Using PBE as implemented in VASP, we obtain the density and volume per atom of 14 crystals that contain tungsten, shown in the table. The mean atomic mass is fixed by the formula and needs no calculation.

```
crystal            density (g/cm³)  volume per atom (Å³)  mean atomic mass (u)
TaW4 (R-3m)                  18.45                 16.49                   183
W5B (F-43m)                  15.70                 16.39                   155
Hf2W (P6/mmm)                15.53                 19.28                   180
AuW (zinc blende)            12.84                 24.62                   190
WCl (CsCl type)              12.31                 14.79                   110
WTe (NiAs type)              11.81                 21.89                   156
PrW2I2 (P4/nmm)              10.74                 23.58                   152
ZrWSi (I4mm)                  9.74                 17.23                   101
YW (rock salt)                9.21                 24.59                   136
WS (Cmcm)                     9.05                 19.80                   108
CsW2P2 (I4/mmm)               8.94                 20.89                   113
Ga3W (P4/mmm)                 8.56                 19.05                    98
GaWTe3 (P4/mmm)               8.28                 25.52                   127
HfWSi3 (C222)                 7.55                 19.63                    89
```

- Of all crystals listed, TaW4 shows the highest density, at 18.45 g/cm³, while HfWSi3 shows the lowest, at 7.55 g/cm³.
- In most cases, the crystal with the higher density also has the higher mean atomic mass.
- ZrWSi departs from this trend: its density is higher than that of GaWTe3 (9.74 g/cm³ against 8.28 g/cm³), yet its mean atomic mass is lower (101 u against 127 u).
- Density is the mean atomic mass over the volume per atom. For GaWTe3, the volume per atom of 25.52 Å³, against 17.23 Å³ for ZrWSi, outweighs the heavier atoms, so GaWTe3 is the less dense crystal.